The following table gives the maximum shift of a host atom and outward shift of the neighbours for 7 tungsten vacancies. These values come from PBE calculations carried out in GPAW.

```
crystal	crystal structure	defect	max. shift of a host atom (Å)	mean outward shift of neighbours (Å)
WTe2	–	W vacancy, sheet, cell of 35 atoms	0.385	-0.03
WMo3N4	P-3m1	W vacancy, cell of 31 atoms	0.107	0.00
WS2	–	W vacancy, sheet, cell of 35 atoms	0.077	0.06
Ta7W	Im-3m	W vacancy, cell of 31 atoms	0.110	-0.11
WC	WC type	W vacancy, −3% biaxial strain in the (0001) plane, cell of 35 atoms	0.089	0.08
WMo2Ge6	C222	W vacancy, cell of 35 atoms	0.118	-0.06
WSiC2	P6_3mc	W vacancy, cell of 31 atoms	0.475	0.17
```

The outward shift of the neighbours spans from −0.11 Å for the W vacancy in Ta7W to 0.17 Å for the W vacancy in WSiC2. Across these crystals, the outward shift of the neighbours does not follow the maximum shift of a host atom in any clear way.